Calculated Young's modulus, mean nearest-neighbour distance, maximum zone-centre phonon frequency without LO shift and elastic constant C12 of crystals of space group R-3m that contain platinum

Calculated values of Young's modulus, mean nearest-neighbour distance, maximum zone-centre phonon frequency without LO shift and elastic constant C12 are given for 11 crystals of space group R-3m that contain platinum. All calculations were carried out in UPET at the PET-OMAD-S level.

```json
[
  {"crystal": "PtSn3S8", "Young's modulus (GPa)": 59.4, "mean nearest-neighbour distance (Å)": 2.4628, "max. phonon at Γ, no LO shift (cm⁻¹)": 326.59, "C12 (GPa)": 23},
  {"crystal": "Lu4Ag2AuPt", "Young's modulus (GPa)": 92.7, "mean nearest-neighbour distance (Å)": 2.9696, "max. phonon at Γ, no LO shift (cm⁻¹)": 114.87, "C12 (GPa)": 75},
  {"crystal": "Al4CuPt", "Young's modulus (GPa)": 115.1, "mean nearest-neighbour distance (Å)": 2.4980, "max. phonon at Γ, no LO shift (cm⁻¹)": 291.92, "C12 (GPa)": 76},
  {"crystal": "NaPt4Sb2", "Young's modulus (GPa)": 44.4, "mean nearest-neighbour distance (Å)": 2.6954, "max. phonon at Γ, no LO shift (cm⁻¹)": 202.93, "C12 (GPa)": 116},
  {"crystal": "CoPtO2", "Young's modulus (GPa)": 274.5, "mean nearest-neighbour distance (Å)": 1.9099, "max. phonon at Γ, no LO shift (cm⁻¹)": 709.43, "C12 (GPa)": 152},
  {"crystal": "LiPt2S3", "Young's modulus (GPa)": 34.4, "mean nearest-neighbour distance (Å)": 2.4131, "max. phonon at Γ, no LO shift (cm⁻¹)": 348.75, "C12 (GPa)": 39},
  {"crystal": "NaPt2S3", "Young's modulus (GPa)": 43.3, "mean nearest-neighbour distance (Å)": 2.4408, "max. phonon at Γ, no LO shift (cm⁻¹)": 348.69, "C12 (GPa)": 33},
  {"crystal": "Ag5Pt3", "Young's modulus (GPa)": 143.3, "mean nearest-neighbour distance (Å)": 2.7976, "max. phonon at Γ, no LO shift (cm⁻¹)": 202.04, "C12 (GPa)": 132},
  {"crystal": "Cu5Pt3", "Young's modulus (GPa)": 187.6, "mean nearest-neighbour distance (Å)": 2.6073, "max. phonon at Γ, no LO shift (cm⁻¹)": 253.27, "C12 (GPa)": 139},
  {"crystal": "Pd5Pt3", "Young's modulus (GPa)": 144.6, "mean nearest-neighbour distance (Å)": 2.7462, "max. phonon at Γ, no LO shift (cm⁻¹)": 239.09, "C12 (GPa)": 195},
  {"crystal": "Cu2AgPt", "Young's modulus (GPa)": 152.6, "mean nearest-neighbour distance (Å)": 2.6511, "max. phonon at Γ, no LO shift (cm⁻¹)": 234.29, "C12 (GPa)": 125}
]
```

The lowest elastic constant C12 was calculated for PtSn3S8, 23 GPa, whereas Pd5Pt3 reaches the highest elastic constant C12 in the set, 195 GPa. The elastic constants C12 roughly follow the Young's moduli, with the higher elastic constants C12 found mostly among the crystals of higher Young's modulus. Compare PtSn3S8 and LiPt2S3: the Young's modulus is higher for PtSn3S8 (59.4 GPa against 34.4 GPa), whereas the elastic constant C12 of PtSn3S8 is lower (23 GPa against 39 GPa). This does not follow the tendency. Lu4Ag2AuPt and NaPt4Sb2 likewise depart from the tendency. The Young's modulus of Lu4Ag2AuPt is higher (92.7 GPa versus 44.4 GPa), but its elastic constant C12 of 75 GPa is lower than the 116 GPa obtained for NaPt4Sb2. Separating the 3 crystals that contain sulfur from the others gives mean elastic constants C12 of 32 GPa and 126 GPa, respectively.